### Table of band gap and lattice parameter a for crystals of space group P6_3/mmc that contain phosphorus

Using GPAW at the PBEsol level, we calculated the band gap and lattice parameter a of 8 crystals of space group P6_3/mmc that contain phosphorus. The results are tabulated below.

```json
[
  {"crystal": "Li3P", "band gap (eV)": 0.6, "a (Å)": 4.2298},
  {"crystal": "Na3P", "band gap (eV)": 0.4, "a (Å)": 4.9264},
  {"crystal": "K3P", "band gap (eV)": 0.3, "a (Å)": 5.6135},
  {"crystal": "SrAgP", "band gap (eV)": 0.2, "a (Å)": 4.3569},
  {"crystal": "BaCuP", "band gap (eV)": 0.0, "a (Å)": 4.1422},
  {"crystal": "HfP", "band gap (eV)": 0.0, "a (Å)": 3.6339},
  {"crystal": "CaCuP", "band gap (eV)": 0.0, "a (Å)": 3.9936},
  {"crystal": "Cu3P", "band gap (eV)": 0.0, "a (Å)": 4.0132}
]
```

The band gap and the lattice parameter a broadly move together: crystals with a larger band gap mostly show a larger lattice parameter a. For Li3P and K3P the pattern is reversed: Li3P has the larger band gap (0.6 eV vs 0.3 eV) but the smaller lattice parameter a (4.2298 Å vs 5.6135 Å). The 3 crystals that contain copper have a mean band gap of 0.0 eV, compared with 0.3 eV for the rest.